Calculated Young's modulus, lattice parameter a, band gap and Debye temperature for crystals with the zinc-blende structure that contain carbon

Each row is one of 6 crystals with the zinc-blende structure that contain carbon. The columns give the Young's modulus, lattice parameter a, band gap and Debye temperature. These are calculated values (PBEsol, the unnamed code).

\begin{tabular}{lrrrr}
\hline
crystal & Young's modulus (GPa) & a (Å) & band gap (eV) & elastic Debye temperature (K) \\
\hline
SnC & 215.8 & 5.0340 & 0.78 & 469.8 \\
NbC & 183.6 & 4.8003 & 0.00 & 457.1 \\
TaC & 225.2 & 4.7904 & 0.00 & 371.2 \\
TiC & 95.9 & 4.6851 & 0.35 & 427.1 \\
GeC & 357.1 & 4.5651 & 1.52 & 727.4 \\
SiC & 437.5 & 4.3568 & 1.24 & 1145.6 \\
\hline
\end{tabular}

Crystals with a higher Debye temperature tend to have a larger band gap as well. The trend is not strict. For NbC the Debye temperature is 457.1 K, for TiC it is 427.1 K. So NbC has the higher Debye temperature. But the band gap of NbC (0.00 eV) is smaller than that of TiC (0.35 eV).